Calculated work function and density of states near the Fermi level for films with (001) faces

Here are calculated values for 20 films with (001) faces, covering work function and density of states near the Fermi level, obtained with PBE using VASP.

```
crystal          crystal structure                     film  work function (eV)  DOS within 0.2 eV of the Fermi level (states/eV per atom)
TiMo2Si6(001)                 C222                   19.5 Å               4.303                                                       0.45
ZrHf2CN2(001)               I4/mmm                   20.8 Å               2.474                                                       0.24
InTe(001)                rock salt                   15.7 Å               4.451                                                       0.48
YO(001)                  rock salt                    7.2 Å               2.684                                                       0.44
MnSi(001)                    P2_13                    4.5 Å               4.403                                                       0.64
Al2Ga(001)                    Immm                   13.0 Å               4.197                                                       0.48
In(001)                        bcc                   13.3 Å               3.783                                                       0.64
Cs2AgF4(001)                I4/mmm                    7.4 Å               4.138                                                       0.46
Ni3CuSn2(001)                    –  13 Å, Sn at the surface               4.414                                                       0.75
Ni2WMo(001)                      –   11 Å, W at the surface               4.493                                                       1.42
TaNb2C3(001)                I4/mmm                    6.7 Å               3.422                                                       0.38
Pd(001)                          –  10 Å, Pd at the surface               5.120                                                       2.18
Fe(001)                          –  10 Å, Fe at the surface               3.877                                                       1.15
FeCo2Ni2Ru(001)                  –  12 Å, Ru at the surface               5.187                                                       1.27
Cu(001)                        fcc                   21.7 Å               4.462                                                       0.30
Ni3Pt2(001)                   C2/m                   12.6 Å               4.775                                                       1.54
ScTiP2(001)                      –  11 Å, Ti at the surface               4.239                                                       0.47
NbWMo(001)                    Cmcm                    6.8 Å               4.624                                                       1.14
TaC(001)                 rock salt                   17.9 Å               3.600                                                       0.33
Co(001)                      Fd-3m                    4.3 Å               4.242                                                       1.41
```

Crystals with a larger work function tend to have a higher density of states near the Fermi level as well, though the trend is not strict. One pair that goes against the trend is Cu(001) and In(001). The work function is 4.462 eV for Cu(001) and 3.783 eV for In(001), while the density of states near the Fermi level is 0.30 states/eV per atom and 0.64 states/eV per atom, so the density of states near the Fermi level of Cu(001) is lower despite its larger work function.

ScTiP2(001) and Co(001) are close in work function (4.239 eV compared with 4.242 eV) while their density of states near the Fermi level values, 0.47 states/eV per atom and 1.41 states/eV per atom, are well apart. FeCo2Ni2Ru(001) has the largest work function in the table at 5.187 eV, while ZrHf2CN2(001) has the smallest at 2.474 eV. Averaged over the 3 entries that contain carbon, the work function is 3.165 eV, while the remaining crystals average 4.317 eV.